This table gathers 9 crystals that contain yttrium and gives the formation energy, bulk modulus and elastic constant C44 of each, as LDA predicts them in GPAW 26.7.0.

```
crystal           structure  formation energy (eV/atom)  bulk modulus (GPa)  C44 (GPa)
La2YAlO6                R-3                      -3.693                 170      33.67
YScN2                P4/mmm                      -2.109                 199     146.79
RbYS2                  R-3m                      -2.041                  52      33.01
Y4As2S3               P-6m2                      -1.742                  74      31.28
Y3C2Br                P-3m1                      -0.940                  96      48.22
YPd3             Cu3Au type                      -0.892                 162      85.32
Y2Ni2SiTe               R3m                      -0.890                 105      66.40
YB2                  P6/mmm                      -0.645                 182     180.38
YAlRh3     cubic perovskite                      -0.260                 143      12.13
```

Where the bulk modulus is higher, the elastic constant C44 tends to be higher too. With a bulk modulus of 170 GPa, La2YAlO6 outranks Y2Ni2SiTe at 105 GPa. Its elastic constant C44, however, comes out lower: 33.67 GPa for La2YAlO6 against 66.40 GPa for Y2Ni2SiTe.